This table holds calculated defect formation energy and outward shift of the neighbours for 7 point defects in crystals that contain titanium. The method is PBEsol, the unnamed program.

| crystal | crystal structure | defect | defect formation energy (eV) | mean outward shift of neighbours (Å) |
|---|---|---|---|---|
| ThZrTiO6 | Cm | Th vacancy, cell of 35 atoms | 18.47 | 0.219 |
| Hf2Ti2C3N | R-3m | Ti vacancy, cell of 31 atoms | 7.18 | 0.092 |
| Hf3TiN4 | C2/m | Hf vacancy (site 3 of 4), cell of 47 atoms | 2.95 | 0.040 |
| Ti3NbSi3Ge | Pm | Si vacancy (site 2 of 3), cell of 31 atoms | 2.39 | -0.028 |
| Ti3PtSi4 | Pm | Pt vacancy, cell of 31 atoms | 1.60 | -0.216 |
| TiNbAl12W2 | Pmmm | W vacancy, cell of 31 atoms | 0.74 | -0.027 |
| TiSi2 | Cmcm | Si vacancy (8-fold site), cell of 29 atoms | 0.55 | -0.033 |

The defect formation energy is highest for the Th vacancy in ThZrTiO6 and lowest for the Si vacancy in TiSi2, at 18.47 eV and 0.55 eV. In most cases, the crystals with the larger outward shift of the neighbours also have the higher defect formation energy. One exception is the W vacancy in TiNbAl12W2. Its outward shift of the neighbours is larger than that of the Si vacancy in Ti3NbSi3Ge, -0.027 Å against -0.028 Å, but its defect formation energy is lower, 0.74 eV against 2.39 eV. For the 3 crystals that contain silicon, the mean defect formation energy is 1.51 eV. For the rest it is 7.33 eV.

Only neutral defects are considered, and atoms added or removed are exchanged with the pure elements.